**Calculated band gap, mean nearest-neighbour distance and density for crystals of three elements**

Each row is one of 13 crystals of three elements. The columns hold the band gap, mean nearest-neighbour distance and density. We calculated them in VASP with LAK.

| crystal | band gap (eV) | mean nearest-neighbour distance (Å) | density (g/cm³) |
|---|---|---|---|
| Li2AuSn (F-43m) | 0.00 | 2.846 | 7.711 |
| CaNi2Ge2 (I4/mmm) | 0.00 | 2.540 | 5.922 |
| InBN2 (P-4m2) | 1.26 | 1.801 | 6.191 |
| Cu3Au3Sn2 (R-3m) | 0.00 | 2.804 | 11.755 |
| ZrNiSi2 (P4/mmm) | 0.00 | 2.733 | 5.810 |
| NiPt3Si4 (Pm) | 0.00 | 2.381 | 10.750 |
| Si2PbC3 (P3m1) | 1.00 | 1.932 | 6.307 |
| Si3Ge5Sn2 (Imm2) | 0.62 | 2.487 | 4.519 |
| LiBrO3 (R3m) | 4.25 | 1.721 | 2.800 |
| Ti2SiGe (C2/m) | 0.00 | 2.629 | 5.246 |
| Ga2In3As5 (I-4m2) | 0.38 | 2.602 | 5.181 |
| ZrHf3O8 (I-42m) | 5.16 | 2.051 | 9.196 |
| In2TeO2 (I4/mmm) | 0.00 | 2.449 | 6.997 |

In most cases a larger mean nearest-neighbour distance goes with a smaller band gap. The tendency does not always hold. For Ga2In3As5 the mean nearest-neighbour distance is 2.602 Å, for NiPt3Si4 it is 2.381 Å. The band gap of Ga2In3As5 is 0.38 eV, which is larger than the 0.00 eV of NiPt3Si4. Li2AuSn has the largest mean nearest-neighbour distance in the table, at 2.846 Å. LiBrO3 has the smallest mean nearest-neighbour distance, at 1.721 Å.